Calculated band gaps of crystals that contain oxygen

We calculate band gaps for 14 crystals that contain oxygen with LAK, using VASP, and list them below. These calculations use structures relaxed earlier with PBE. The calculations do not produce the mean atomic mass. The formula determines it.

```
crystal              mean atomic mass (u)  band gap (eV)
MgO (rock salt)                        20            5.6
BaCaZr2O6 (Amm2)                       46            4.0
Ba2Hf3PbO9 (P4/mmm)                    77            4.0
Ba3TiO5 (I4/mcm)                       60            3.1
Hf3SnPb2O9 (P4/mmm)                    81            2.8
ZrGeO4 (Cmmm)                          38            2.1
AgBO2 (I-42d)                          38            1.9
Al2SnPbO6 (Imm2)                       48            1.4
Cu2O (Pn-3m)                           48            0.9
Na2V3MnO8 (R3)                         27            0.4
Nb2IrRuO8 (Cmmm)                       51            0.0
SrHfTi2O6 (P4/mmm)                     46            0.0
La2PdSiO6 (P4/mmm)                     51            0.0
Ca2TiSbO6 (P4/mmm)                     35            0.0
```

In this set, band gaps do not follow mean atomic masses in any clear way. Averaged over the 3 crystals that contain barium, the band gap is 3.7 eV. The others average 1.4 eV.